**Table of elastic constant C33 and effective hole mass for crystals of space group P3m1**

Listed below are 8 crystals of space group P3m1 with their elastic constant C33 and effective hole mass, as obtained from PBEsol calculations in VASP.

```
crystal,C33 (GPa),hole mass (mₑ)
Rb2KNb3O9,222.0,1.68
AgGaS2,194.1,0.53
LuAlP2,106.2,1.48
YScIn2N4,104.7,1.12
Cd2HgS3,94.6,0.13
MgZn2TeSe2,91.8,0.24
Mg3HgSeS3,80.4,0.41
Mg2AsI,26.2,0.29
```

The highest elastic constant C33 in the table belongs to Rb2KNb3O9 (222.0 GPa), the lowest elastic constant C33 to Mg2AsI (26.2 GPa). A larger effective hole mass mostly goes with a higher elastic constant C33 in this set. An exception is Mg3HgSeS3: its effective hole mass is larger than that of Cd2HgS3 (0.41 mₑ against 0.13 mₑ), but its elastic constant C33 is lower (80.4 GPa against 94.6 GPa). Averaged over the 3 crystals that contain magnesium, the elastic constant C33 is 66.1 GPa. Over the others it is 144.3 GPa.